For 6 crystals that contain germanium, mean nearest-neighbour distance, shear modulus and longitudinal speed of sound were calculated with optB86b-vdW using VASP. The results are given below.

```
crystal    structure  mean nearest-neighbour distance (Å)  shear modulus (GPa)  longitudinal speed of sound (km/s)
ZrGe       rock salt                               2.7312                   49                               5.188
HfGe       rock salt                               2.7086                   51                               4.242
NbGe       rock salt                               2.6282                   53                               5.370
SiGe     zinc blende                               2.4249                   54                               6.226
TaGe       rock salt                               2.6239                   62                               4.543
MoSiGe        P3_212                               2.6156                  126                               6.851
```

Mean nearest-neighbour distance and longitudinal speed of sound tend to move in opposite directions in this table. ZrGe and HfGe deviate from this tendency. ZrGe has the larger mean nearest-neighbour distance of the two (2.7312 Å against 2.7086 Å), yet its longitudinal speed of sound is higher than that of HfGe (5.188 km/s against 4.242 km/s). The mean nearest-neighbour distance is almost equal for TaGe (2.6239 Å) and MoSiGe (2.6156 Å). The longitudinal speed of sound, however, differs clearly: 4.543 km/s against 6.851 km/s.